**How films with (001) faces compare in mean nearest-neighbour distance, surface energy, density of states near the Fermi level and band gap**

What follows are the calculated mean nearest-neighbour distance, surface energy, density of states near the Fermi level and band gap of 10 films with (001) faces. The method was r2SCAN, and the program was VASP.

| crystal | crystal structure | film | mean nearest-neighbour distance (Å) | surface energy (J/m²) | DOS within 0.2 eV of the Fermi level (states/eV per atom) | band gap (eV) |
|---|---|---|---|---|---|---|
| CoPtSi2(001) | P2_1 | 14.1 Å | 2.34 | 0.95 | 0.30 | 0.0 |
| TaC(001) | rock salt | 8.9 Å | 2.13 | 1.67 | 0.27 | 0.0 |
| TiSi(001) | Pnma | 5.0 Å | 2.46 | 2.53 | 1.09 | 0.0 |
| TiAl2(001) | I4_1/amd | 6.0 Å | 2.73 | 1.72 | 0.39 | 0.0 |
| YAs(001) | rock salt | 17.2 Å | 2.88 | 0.74 | 0.05 | 0.0 |
| YSb(001) | rock salt | 12.2 Å | 3.06 | 0.59 | 0.07 | 0.0 |
| TaAg(001) | P4/nmm | 6.0 Å | 2.83 | 4.29 | 1.78 | 0.0 |
| TiNbSi4(001) | C2/m | 7.2 Å | 2.46 | 1.65 | 0.45 | 0.0 |
| Sr2CuO4(001) | I4/mmm | 12.2 Å | 2.10 | 0.62 | 0.41 | 0.0 |
| NiSi(001) | P2_13 | 11.2 Å | 2.31 | 0.89 | 0.32 | 0.0 |

In most cases, the crystals with the higher surface energy also show the higher density of states near the Fermi level. Compare TaC(001) with Sr2CuO4(001). The surface energy is 1.67 J/m² for TaC(001) and 0.62 J/m² for Sr2CuO4(001). The density of states near the Fermi level is 0.27 states/eV per atom for TaC(001) and 0.41 states/eV per atom for Sr2CuO4(001). So TaC(001) has the higher surface energy but the lower density of states near the Fermi level. TiAl2(001) and TiNbSi4(001) likewise do not fit. The surface energy of TiAl2(001) (1.72 J/m²) is higher than that of TiNbSi4(001) (1.65 J/m²). The density of states near the Fermi level of TiAl2(001) (0.39 states/eV per atom) is nevertheless lower than that of TiNbSi4(001) (0.45 states/eV per atom).